The table below gives the electron affinity, surface energy and band gap of 12 films that contain aluminium. All values were obtained from PBEsol calculations carried out in Quantum ESPRESSO.

```
crystal	crystal structure	film	electron affinity (eV)	surface energy (J/m²)	band gap (eV)
Al2Ga3As5(100)	I-4m2	6.0 Å	5.00	0.8	0.1
Al2GaP3(100)	I-4m2	5.8 Å	5.22	1.0	0.4
Al2InAsP2(100)	Imm2	6.0 Å	4.97	0.9	0.4
Sc2AlGaN4(110)	P4/mmm	8.7 Å	3.31	1.1	0.5
AlGa2As2P(010)	Imm2	17.8 Å	4.34	0.7	0.8
AlSb(10-10)	wurtzite	15.0 Å	3.92	0.5	0.9
AlInSbP(11-20)	P3m1	8.5 Å	3.84	0.5	1.3
AlInS3(11-20)	R3c	9.4 Å	4.82	0.5	1.4
AlInO3(11-20)	R3c	5.2 Å	4.81	1.3	1.7
Al2In3As3P2(11-20)	R3m	4.1 Å	3.73	0.6	1.7
AlBPN(11-20)	P3m1	6.3 Å	3.49	1.4	1.8
CaLiAlF6(11-20)	P312	10.0 Å	2.19	0.7	6.3
```

A larger electron affinity is, on the whole, accompanied by a smaller band gap. The comparison of AlInO3(11-20) with Sc2AlGaN4(110) runs counter to this trend. Although AlInO3(11-20) has the larger electron affinity of the two (4.81 eV against 3.31 eV), its band gap is larger (1.7 eV against 0.5 eV).